Screening point defects in crystals that contain gold by change in volume per atom and density of states near the Fermi level

For each of 6 point defects in crystals that contain gold, we calculated the change in volume per atom and density of states near the Fermi level with HSEsol, using the unnamed plane-wave code.

\begin{tabular}{lrrrr}
\hline
crystal & crystal structure & defect & change in volume (\%) & DOS within 0.4 eV of the Fermi level (states/eV per atom) \\
\hline
AuSn & NiAs type & 12.5\% Si & -2.90 & 0.30 \\
Ba3Zn2Au2P4 & P-3m1 & Cu-doped, cell of 44 atoms & -0.42 & 0.06 \\
In3Au4Sn3 & P3m1 & Ag-doped, cell of 30 atoms & 0.14 & 0.31 \\
Ag3Au & I4/mmm & Hg-doped, cell of 32 atoms & 0.63 & 0.23 \\
Au & fcc & Zr-doped, cell of 27 atoms & 0.86 & 0.31 \\
Cu2AuPd6Sn3 & Pmmm & 25\% Ga & 1.35 & 0.32 \\
\hline
\end{tabular}

AuSn with 12.5% Si and Cu2AuPd6Sn3 with 25% Ga mark the lower and upper limits of the change in volume per atom, with −2.90 % and 1.35 % respectively. Crystals with a higher density of states near the Fermi level tend to have a larger change in volume per atom as well, though not without exceptions. AuSn with 12.5% Si goes against the trend when set beside Cu-doped Ba3Zn2Au2P4. Its density of states near the Fermi level is higher, 0.30 states/eV per atom against 0.06 states/eV per atom, while its change in volume per atom is smaller, −2.90 % against −0.42 %.